Values of effective electron mass and band gap for a set of crystals that contain phosphorus

The table below lists the effective electron mass and band gap of 7 crystals that contain phosphorus, calculated with PBEsol in VASP. A note on the mass column. No calculation is needed for it. It comes from the chemical formula alone.

\begin{tabular}{lrrrr}
\hline
crystal & structure & electron mass (mₑ) & band gap (eV) & mean atomic mass (u) \\
\hline
Pt4SbP7 & R3 & 0.21 & 0.68 & 93.24 \\
Hg3PBrO4 & P2\_13 & 0.97 & 2.22 & 86.29 \\
AlIn4As3P2 & I-4m2 & 0.03 & 0.37 & 77.30 \\
AlIn3P4 & Amm2 & 0.10 & 1.05 & 61.92 \\
Al5InAs5P & Pm & 0.31 & 1.08 & 54.61 \\
Al3Ga2As2P3 & R3m & 0.34 & 1.16 & 46.32 \\
Al4Ga4AsP7 & P3m1 & 0.31 & 1.06 & 42.41 \\
\hline
\end{tabular}

There is a trend here. As the effective electron mass goes up, the band gap tends to go up too. Expect some exceptions. Here is a case that breaks the rule. Pt4SbP7 has an effective electron mass of 0.21 mₑ, AlIn3P4 one of 0.10 mₑ. So the effective electron mass is larger for Pt4SbP7. Its band gap is 0.68 eV, though, and that is smaller than 1.05 eV for AlIn3P4.